For 10 crystals of space group Pm that contain nitrogen, the band gaps were computed with TPSS using VASP 6.6.1, and the results are given in the table. Structural relaxation preceded the calculations and was carried out with PBEsol. Unlike the other columns, the mean atomic mass is derived from the formula rather than from the calculations.

| crystal | band gap (eV) | mean atomic mass (u) |
|---|---|---|
| YSc6Ga3N10 | 0.9 | 35.39 |
| YAl3Ga3InN8 | 1.9 | 37.87 |
| Si2Ge3SnN8 | 2.2 | 36.06 |
| Si4GeSnN8 | 2.8 | 29.70 |
| AlGaAsN | 0.0 | 46.41 |
| Al3Ga3In2N8 | 1.4 | 39.49 |
| Si3Ge3N8 | 3.5 | 29.59 |
| Y2Al3Ga3N8 | 2.3 | 36.25 |
| HfSi4GeN8 | 2.9 | 33.97 |
| La4HN3F2 | 1.4 | 63.67 |

Across the table, the band gap is usually smaller where the mean atomic mass is higher. The tendency does not hold for YAl3Ga3InN8 and YSc6Ga3N10: YAl3Ga3InN8 has the higher mean atomic mass of the two, 37.87 u against 35.39 u, but its band gap, 1.9 eV, is larger than that of YSc6Ga3N10, 0.9 eV. Separating the 4 crystals that contain germanium from the rest gives mean band gap values of 2.9 eV and 1.3 eV respectively. Among these crystals, Si3Ge3N8 shows the largest band gap (3.5 eV), while AlGaAsN shows the smallest (0.0 eV).